The table below lists the volume per atom, formation energy and density of 9 crystals that contain lead, all calculated with PBEsol in the unnamed code.

```
crystal        structure  volume per atom (Å³)  formation energy (eV/atom)  density (g/cm³)
Cd2Pb2Te3Se         P3m1                  37.8                      -0.282              6.0
Sn2Pb3Te4Se         I4mm                  31.5                      -0.360              7.6
Th3Pb2            P4/mbm                  30.5                      -0.314             12.1
Sn3PbSeS3         P4/mmm                  24.9                      -0.462              6.2
Sn2Pb3S7          I4/mmm                  24.1                      -0.250              6.2
ZnPbSe2             R-3m                  23.0                      -0.442              7.8
CaPb3F8            Pm-3m                  16.1                      -2.732              7.0
CuPb2TeO6           I4/m                  12.9                      -0.991              9.0
TiTa2RuPb4O12     I4/mmm                  12.7                      -2.016             10.0
```

The formation energy spans from -2.732 eV/atom for CaPb3F8 up to -0.250 eV/atom for Sn2Pb3S7. As a rule, though not without exceptions, a crystal with a higher formation energy in this table also has a larger volume per atom. Not every crystal fits, though. Sn2Pb3S7 has a formation energy of -0.250 eV/atom against -0.360 eV/atom for Sn2Pb3Te4Se, but its volume per atom, at 24.1 Å³, is smaller than the 31.5 Å³ of Sn2Pb3Te4Se. Of all the crystals, 4 contain selenium. Their mean formation energy is -0.387 eV/atom, against -1.261 eV/atom for the remaining ones.